The following table summarises the mean nearest-neighbour distance and surface energy of 9 films that contain magnesium, each calculated with rigid-ion Morse as implemented in LAMMPS.

\begin{tabular}{lrrrr}
\hline
crystal & crystal structure & film & mean nearest-neighbour distance (Å) & surface energy (J/m²) \\
\hline
MgZn5O6(10-10) & P31m & 9.9 Å & 1.94 & 1.3 \\
Mg2ZnO3(010) & Immm & 4.3 Å & 2.10 & 1.1 \\
MgTiO3(001) & C2/m & 5.9 Å & 1.89 & 1.1 \\
Mg4ZnO5(001) & Immm & 15.1 Å & 2.08 & 2.0 \\
Mg4NiO5(100) & C2/m & 8.6 Å & 1.99 & 2.9 \\
MgGeO3(0001) & R-3 & 9.2 Å & 1.88 & 1.2 \\
Mg5Zn2O7(100) & C2/m & 9.4 Å & 2.05 & 1.5 \\
MgSnO3(11-20) & R-3 & 5.2 Å & 1.98 & 1.8 \\
MgO(10-10) & P6\_3/mmc & 18.3 Å & 2.02 & 1.1 \\
\hline
\end{tabular}

In this table, the mean nearest-neighbour distance and the surface energy show no clear relation to each other.